# Calculated gap between filled and empty levels and substitution energy for point defects in crystals that contain titanium

The following 8 point defects in crystals that contain titanium were calculated with r2SCAN in VASP 6.6.1, and the table reports their gap between filled and empty levels and substitution energy.

| crystal | crystal structure | defect | gap between filled and empty levels (eV) | substitution energy (eV) |
|---|---|---|---|---|
| Ba2ZrTiO6 | Pmm2 | V-doped, cell of 40 atoms | 0.900 | 2.308 |
| BaTiO3 | P4mm | Lu-doped, cell of 40 atoms | 0.000 | 0.243 |
| BaSrTi2O6 | Amm2 | Ni-doped, cell of 40 atoms | 0.627 | 8.583 |
| CaTiO3 | Pnma | Ta-doped, cell of 40 atoms | 0.000 | 0.932 |
| TiO2 | Fd-3m | Ge-doped, cell of 24 atoms | 3.897 | 4.436 |
| TiS2 | Fd-3m | Ta-doped, cell of 48 atoms | 0.000 | 0.630 |
| La2Ti2O7 | Cmc2_1 | Nb-doped, cell of 44 atoms | 0.000 | 1.854 |
| HfTiSe4 | – | La-doped, sheet, cell of 36 atoms | 0.000 | 0.498 |

Among the crystals listed, Ni-doped BaSrTi2O6 has the highest substitution energy, at 8.583 eV, while Lu-doped BaTiO3 has the lowest, at 0.243 eV. In general, the substitution energy rises with the gap between filled and empty levels, though not in every case. A case that does not fit is the comparison of V-doped Ba2ZrTiO6 (gap between filled and empty levels 0.900 eV, substitution energy 2.308 eV) with Ni-doped BaSrTi2O6 (gap between filled and empty levels 0.627 eV, substitution energy 8.583 eV), where the larger gap between filled and empty levels is accompanied by a lower substitution energy. Only neutral defects are treated, and the energies assume that atoms are exchanged with the pure elements.